# Table of shear modulus, longitudinal speed of sound, maximum zone-centre phonon frequency without LO shift and Debye temperature: crystals of space group Fmmm

The table lists the shear modulus, longitudinal speed of sound, maximum zone-centre phonon frequency without LO shift and Debye temperature of 11 crystals of space group Fmmm, calculated with PET-OMat-S in UPET.

```
crystal,shear modulus (GPa),longitudinal speed of sound (km/s),"max. phonon at Γ, no LO shift (cm⁻¹)",elastic Debye temperature (K)
Ta2NbAl9,91,6.426,378,506.78
ZrMoSi,96,6.403,420,474.98
MnFe2,79,5.770,278,459.75
Co7Rh,87,5.453,253,448.30
WMo6,115,5.985,247,421.90
MnFe3Co2Ni2,60,5.490,297,398.43
W6Mo,139,5.168,232,368.45
NbW4,113,5.017,221,341.16
TaW4,115,4.808,205,327.32
Ta2WMo2,80,4.816,231,305.25
Ti2W5,78,4.700,223,303.00
```

The longitudinal speed of sound mostly rises with the Debye temperature: a higher Debye temperature tends to come with a higher longitudinal speed of sound. The trend fails for MnFe2 against WMo6. With the higher Debye temperature (459.75 K against 421.90 K), MnFe2 has the lower longitudinal speed of sound (5.770 km/s against 5.985 km/s). Ta2NbAl9 has the highest longitudinal speed of sound in the table, 6.426 km/s, and Ti2W5 the lowest, 4.700 km/s.